Table of Young's modulus and mean nearest-neighbour distance for crystals of space group P-4m2 that contain sulfur

This report covers 9 crystals of space group P-4m2 that contain sulfur. Their Young's modulus and mean nearest-neighbour distance were obtained from PBEsol calculations carried out with VASP 6.6.1.

\begin{tabular}{lrr}
\hline
crystal & Young's modulus (GPa) & mean nearest-neighbour distance (Å) \\
\hline
Hg4TeS3 & 36.19 & 2.5939 \\
Hg4Se3S & 39.83 & 2.6226 \\
Cd4TeSeS2 & 42.01 & 2.5899 \\
Cd4Se3S & 43.17 & 2.5988 \\
MgZnS2 & 64.69 & 2.3614 \\
ZnCuS2 & 66.22 & 2.2573 \\
Zn4Se3S & 78.10 & 2.4012 \\
BeCuS2 & 95.23 & 2.1246 \\
Be2SeS & 145.25 & 2.1403 \\
\hline
\end{tabular}

Among these crystals, Hg4TeS3 has the lowest Young's modulus, 36.19 GPa, while Be2SeS has the highest Young's modulus, 145.25 GPa. A lower Young's modulus is usually found in the crystals with a larger mean nearest-neighbour distance, although not in every case. Compare Hg4Se3S with Hg4TeS3. Although Hg4Se3S has a larger mean nearest-neighbour distance (2.6226 Å versus 2.5939 Å), its Young's modulus is higher (39.83 GPa versus 36.19 GPa). The mean nearest-neighbour distance of BeCuS2 (2.1246 Å) is very close to that of Be2SeS (2.1403 Å), while the Young's modulus is clearly different: 95.23 GPa for BeCuS2 and 145.25 GPa for Be2SeS. The series Zn4Se3S 78.10 GPa, Cd4Se3S 43.17 GPa, Hg4Se3S 39.83 GPa replaces one element by the one below it in its group, and the Young's modulus goes down every time.